The product of resistivity and mean free path and basal-plane Drude plasma energy of 10 crystals that contain chromium were computed at the PBEsol level with VASP 6.6.1. The table below collects the results. Mean atomic masses were taken from the formulas and did not come from the calculations.

| crystal | structure | resistivity × mean free path (×10⁻¹⁶ Ω m²) | mean atomic mass (u) | basal-plane Drude plasma energy (eV) |
|---|---|---|---|---|
| NbCrCN | R3m | 12.5 | 42.7 | 4.95 |
| CrMoC2 | P-3m1 | 10.7 | 43.0 | 4.14 |
| VCr | P4/nmm | 5.7 | 51.5 | 7.31 |
| VCr | P4/mmm | 6.2 | 51.5 | 6.89 |
| NbCrC | P3m1 | 12.1 | 52.3 | 4.06 |
| Nb2Cr2CN | P4mm | 10.0 | 52.6 | 6.09 |
| NbCrGe | P3m1 | 12.9 | 72.5 | 4.07 |
| Hf2CrCN2 | I4/mmm | 11.8 | 74.8 | 6.27 |
| Ta2CrCN2 | P-6m2 | 23.5 | 75.7 | 2.67 |
| HfCrC | P3m1 | 11.4 | 80.8 | 3.58 |

As a tendency, the product of resistivity and mean free path was smaller for crystals with a higher basal-plane Drude plasma energy. One exception was NbCrCN: its basal-plane Drude plasma energy was higher than that of HfCrC (4.95 eV against 3.58 eV), yet its product of resistivity and mean free path was larger (12.5 ×10⁻¹⁶ Ω m² against 11.4 ×10⁻¹⁶ Ω m²). The 7 crystals that contain carbon had a mean product of resistivity and mean free path of 13.1 ×10⁻¹⁶ Ω m², the others one of 8.3 ×10⁻¹⁶ Ω m².